# Comparison of crystals of four elements by density, bulk modulus and mean nearest-neighbour distance

All values below come from PET-OMat-S calculations in UPET and give the density, bulk modulus and mean nearest-neighbour distance of 12 crystals of four elements.

| crystal | density (g/cm³) | bulk modulus (GPa) | mean nearest-neighbour distance (Å) |
|---|---|---|---|
| RbK3Na4Se4 (P-43m) | 2.482 | 19.52 | 3.1939 |
| CaHfAg2Sn4 (P4/mmm) | 8.135 | 57.02 | 3.1319 |
| LuTaP2Cl2 (R-3m) | 6.314 | 55.77 | 2.5869 |
| MnFe2Ni7Pd2 (P4mm) | 9.132 | 164.42 | 2.5201 |
| Ti3CoSi3Ge (Pm) | 5.147 | 139.91 | 2.4631 |
| TmFe2SiGe (I4mm) | 8.344 | 132.56 | 2.4315 |
| NiIrSiGe (Pmn2_1) | 10.225 | 164.40 | 2.3920 |
| ZrHf2WN4 (Cmmm) | 12.570 | 281.75 | 2.2372 |
| HfTa2NbN4 (Pmm2) | 12.784 | 306.88 | 2.2368 |
| Al5In3P4N4 (Cm) | 4.047 | 101.83 | 2.1088 |
| MgCd2Co3O6 (Cm) | 5.259 | 110.64 | 2.0317 |
| K2FeAuH6 (P4/mmm) | 4.500 | 35.79 | 1.9244 |

- The highest bulk modulus belongs to HfTa2NbN4 (306.88 GPa), the lowest to RbK3Na4Se4 (19.52 GPa).
- A higher bulk modulus mostly goes with a higher density.
- Exceptions exist, among them Ti3CoSi3Ge and CaHfAg2Sn4. The bulk modulus of Ti3CoSi3Ge is higher (139.91 GPa versus 57.02 GPa), while its density is lower (5.147 g/cm³ versus 8.135 g/cm³).
- The mean bulk modulus is 230.15 GPa for the 3 crystals that contain nitrogen and 97.78 GPa for all others.